The table below lists the density of states near the Fermi level and work function of 8 films that contain cobalt, all calculated with PBE in CP2K 2026.2. The structures themselves come from an earlier relaxation with LDA, not from the method used for the properties.

<table>
<tr><th>crystal</th><th>crystal structure</th><th>film</th><th>DOS within 0.2 eV of the Fermi level (states/eV per atom)</th><th>work function (eV)</th></tr>
<tr><td>Co2PdSi6(10-11)</td><td>P-3m1</td><td>12.4 Å</td><td>0.358</td><td>4.9</td></tr>
<tr><td>Al8Co3(100)</td><td>C2/m</td><td>12.1 Å</td><td>0.377</td><td>4.2</td></tr>
<tr><td>CoNiSiGe(010)</td><td>Pmc2_1</td><td>5.7 Å</td><td>0.440</td><td>4.4</td></tr>
<tr><td>CoSi2(111)</td><td>fluorite</td><td>6.1 Å</td><td>0.556</td><td>5.1</td></tr>
<tr><td>CoPdO2(11-20)</td><td>R-3m</td><td>5.6 Å</td><td>0.617</td><td>4.6</td></tr>
<tr><td>Al3Co(111)</td><td>Cu3Au type</td><td>4.3 Å</td><td>0.755</td><td>4.5</td></tr>
<tr><td>Fe2CoNi(110)</td><td>P4/mmm</td><td>6.1 Å</td><td>0.864</td><td>4.9</td></tr>
<tr><td>Co4Ru3(100)</td><td>C2/m</td><td>12.4 Å</td><td>1.617</td><td>4.7</td></tr>
</table>

CoSi2(111) stands out with the largest work function in the table (5.1 eV), while the smallest work function belongs to Al8Co3(100) (4.2 eV). The density of states near the Fermi level and the work function seem to vary independently in this set of crystals, with no clear pattern linking them.